# Mean nearest-neighbour distance and net spin moment per atom for a set of single layers

Table entries give the mean nearest-neighbour distance and net spin moment per atom for 7 single layers. These values come from LDA calculations carried out in Quantum ESPRESSO.

| crystal | mean nearest-neighbour distance (Å) | net moment per atom (μB) |
|---|---|---|
| MnS2 | 2.2673 | 0.8 |
| MnPSe3 | 2.2998 | 0.4 |
| NiSnCl2O2 | 2.1487 | 0.3 |
| CrRe2MoO12 | 1.7523 | 0.0 |
| MnPTe3 | 2.5006 | 0.3 |
| TaVPtS6 | 2.3737 | 0.2 |
| LiFeI4 | 2.6829 | 0.0 |

There is no discernible relation between the mean nearest-neighbour distance and the net spin moment per atom in these data. Among the 3 entries that contain manganese, the mean net spin moment per atom is 0.5 μB. Among the other entries, it is 0.1 μB. With mean nearest-neighbour distances of 2.2673 Å and 2.2998 Å, MnS2 and MnPSe3 are close in mean nearest-neighbour distance. In net spin moment per atom they are far apart, at 0.8 μB and 0.4 μB.